### Computed ionisation energy, band gap and electron affinity of films that contain silicon

This memo reports ionisation energy, band gap and electron affinity for 9 films that contain silicon. All values come from LDA calculations in VASP 6.6.1. Before these runs, PBEsol relaxes each crystal structure.

| crystal | crystal structure | film | ionisation energy (eV) | band gap (eV) | electron affinity (eV) |
|---|---|---|---|---|---|
| BaTlSiH(11-20) | P3m1 | 4.5 Å | 3.75 | 0.177 | 3.58 |
| SnGeSiC(11-20) | P3m1 | 7.4 Å | 4.78 | 0.246 | 4.53 |
| Si2GeC(100) | Pmn2_1 | 9.7 Å | 5.07 | 0.317 | 4.76 |
| Si3GeC2(100) | Imm2 | 9.6 Å | 5.50 | 0.560 | 4.94 |
| SiGe(110) | zinc blende | 17.6 Å, H-capped | 4.53 | 0.738 | 3.79 |
| Si2Ge(100) | C2/m | 11.7 Å, H-capped | 4.68 | 0.874 | 3.81 |
| Si3Ge2(001) | C2/m | 10.6 Å, H-capped | 5.00 | 1.151 | 3.85 |
| HfSiO4(010) | Cmmm | 13.0 Å | 7.54 | 1.425 | 6.12 |
| Ge2SiN4(010) | P2_1/m | 6.0 Å | 6.49 | 1.446 | 5.04 |

HfSiO4(010) tops the table in electron affinity with 6.12 eV. BaTlSiH(11-20) sits at the bottom with 3.58 eV. A higher ionisation energy usually goes with a larger electron affinity in this set. Compare Si3Ge2(001) and SnGeSiC(11-20). The ionisation energy of Si3Ge2(001) is higher, 5.00 eV against 4.78 eV, yet its electron affinity of 3.85 eV is smaller than the 4.53 eV of SnGeSiC(11-20).